Using SevenNet with SevenNet-0, change in volume per atom and distance to the site's neighbours were calculated for 13 point defects in crystals that contain cobalt. The table gives the results.

| crystal | crystal structure | defect | change in volume (%) | mean distance to neighbours (Å) |
|---|---|---|---|---|
| HfCoNiSi2 | C2/m | Al-doped, cell of 30 atoms | 0.6 | 2.3152 |
| Co2NiSi6 | P-3m1 | 12.5% Fe | 0.2 | 2.3366 |
| CoNi3B2 | Fmm2 | 25% Fe | 0.3 | 2.4719 |
| Co9Cu5 | P3m1 | 3.7% Fe | 0.2 | 2.5329 |
| FeCo2Ni | P4/mmm | 12.5% Zn | 1.2 | 2.5408 |
| Al4Co | R-3m | 14.3% Mn | 0.3 | 2.5541 |
| Ta2Co | I4/mcm | 25% Fe, −1% biaxial strain in the (001) plane | 0.0 | 2.5804 |
| Co2Pd | CdI2 type | 25% Ga, −1% biaxial strain in the (0001) plane | 1.5 | 2.5873 |
| CoIrSi4 | P4/mmm | Au-doped, cell of 24 atoms | 1.9 | 2.6034 |
| CoTe2 | Pnnm | 12.5% Ni | 0.5 | 2.6214 |
| Fe5Co2Ni2Pt | P4mm | 10% Au | 3.6 | 2.6246 |
| NbCo2 | cubic Laves | Ti-doped, cell of 24 atoms | -0.6 | 2.8166 |
| Ti2Al3Co | P4mm | 8.33% Zn | 0.3 | 2.8832 |

Of all entries, Fe5Co2Ni2Pt with 10% Au has the largest change in volume per atom (3.6 %) and Ti-doped NbCo2 the smallest (-0.6 %). No clear relation between change in volume per atom and distance to the site's neighbours shows up in this table.